For 10 crystals that contain antimony, the maximum zone-centre phonon frequency without LO shift and bulk modulus below were calculated with GFN1-xTB in tblite. Whether every crystal listed can be made is not settled by these calculations. Some are known only on paper.

```
crystal     structure  max. phonon at Γ, no LO shift (cm⁻¹)  bulk modulus (GPa)
Ga4SbAs2P          Cm                                 301.5               59.17
Al6SbAsP4          Pm                                 424.4               68.16
Al2Ga4SbP5         Pm                                 417.0               69.33
Ga4SbAs2P        Pmm2                                 301.0               59.47
Al6SbAsP4        C222                                 405.7               69.07
Ga5SbAs4         Imm2                                 229.6               55.76
In4SbP3         I-42m                                 336.8               63.00
Ga4SbAsP2         R3m                                 329.1               61.68
AlGa3SbP3        P3m1                                 442.2               68.48
Ga4SbAs3         Amm2                                 224.2               55.88
```

Maximum zone-centre phonon frequency without LO shift and bulk modulus mostly rise together here. Al6SbAsP4 (Pm) runs against this: its maximum zone-centre phonon frequency without LO shift is higher than that of Al6SbAsP4 (C222) (424.4 cm⁻¹ against 405.7 cm⁻¹), but its bulk modulus is lower (68.16 GPa against 69.07 GPa).

The maximum zone-centre phonon frequency without LO shift ranges from 224.2 cm⁻¹ for Ga4SbAs3 to 442.2 cm⁻¹ for AlGa3SbP3. The 4 crystals that contain aluminium have a mean maximum zone-centre phonon frequency without LO shift of 422.3 cm⁻¹, the others one of 287.0 cm⁻¹.